### Calculated minimum optical phonon frequency, longitudinal speed of sound, basal-plane phonon-limited electron mobility at 300 K and shear modulus of crystals of three elements

This table gives the minimum optical phonon frequency, longitudinal speed of sound, basal-plane phonon-limited electron mobility at 300 K and shear modulus of 6 crystals of three elements as calculated with PBEsol in Quantum ESPRESSO 7.5. For the mobility, the bands were fitted to HSE06 in VASP, and the electron–phonon couplings come from a GGA in Quantum ESPRESSO.

```
crystal  structure  min. optical phonon at Γ (cm⁻¹)  longitudinal speed of sound (km/s)  basal-plane phonon-limited electron mobility at 300 K (cm²/(V s))  shear modulus (GPa)
AlBN2          R3m                           300.97                                11.5                                                             218.85               141.51
ZnSiN2         R3m                           163.49                                 8.0                                                             923.77                92.97
MgGeN2         R3m                           150.84                                 7.3                                                             988.53                69.66
LiScS2        R-3m                           193.92                                 6.4                                                              77.65                40.02
Zn2TeS        P3m1                            47.23                                 4.3                                                             424.17                26.70
Cd2SeS       P-6m2                            59.73                                 3.8                                                             686.53                12.78
```

In most pairs of crystals, the one with the higher longitudinal speed of sound also has the higher minimum optical phonon frequency. The longitudinal speed of sound of ZnSiN2 is higher than that of LiScS2, 8.0 km/s compared with 6.4 km/s, and still its minimum optical phonon frequency is lower: 163.49 cm⁻¹ for ZnSiN2, 193.92 cm⁻¹ for LiScS2. A mean minimum optical phonon frequency of 100.29 cm⁻¹ is found for the 3 crystals that contain sulfur, compared with 205.10 cm⁻¹ for all others. The minimum optical phonon frequency spans from 47.23 cm⁻¹ for Zn2TeS to 300.97 cm⁻¹ for AlBN2.